**Crystals of three elements: Poisson's ratio, longitudinal speed of sound, linear thermal expansion coefficient at 300 K and elastic constant C12**

Each of the 9 crystals of three elements in the table was calculated with PET-OMAD-S in UPET, and the columns give the Poisson's ratio, longitudinal speed of sound, linear thermal expansion coefficient at 300 K and elastic constant C12 that came out.

```
crystal	structure	Poisson's ratio	longitudinal speed of sound (km/s)	linear thermal expansion at 300 K (×10⁻⁶/K)	C12 (GPa)
Y3SnC	Pm-3m	0.192	5.44	9	32.5
B2SbAs	R3m	0.207	6.22	4	57.4
ScB2C2	P4/mbm	0.242	10.11	6	264.1
NaBiS2	R-3m	0.244	3.82	23	26.0
KSnAs	P6_3mc	0.258	3.35	14	18.2
Ba2SnO4	I4/mmm	0.286	5.10	12	49.9
MgCdSe2	R3m	0.377	3.85	5	40.9
YInAu2	Heusler	0.382	3.32	17	89.7
AlAgSe2	I-42d	0.392	3.92	7	55.0
```

The largest linear thermal expansion coefficient at 300 K belongs to NaBiS2 (23 ×10⁻⁶/K), the smallest linear thermal expansion coefficient at 300 K to B2SbAs (4 ×10⁻⁶/K). The linear thermal expansion coefficient at 300 K and the longitudinal speed of sound broadly run against each other here. Where the linear thermal expansion coefficient at 300 K is larger, the longitudinal speed of sound is mostly lower. Compare Y3SnC with MgCdSe2. Although Y3SnC has a larger linear thermal expansion coefficient at 300 K (9 ×10⁻⁶/K versus 5 ×10⁻⁶/K), its longitudinal speed of sound is higher (5.44 km/s versus 3.85 km/s).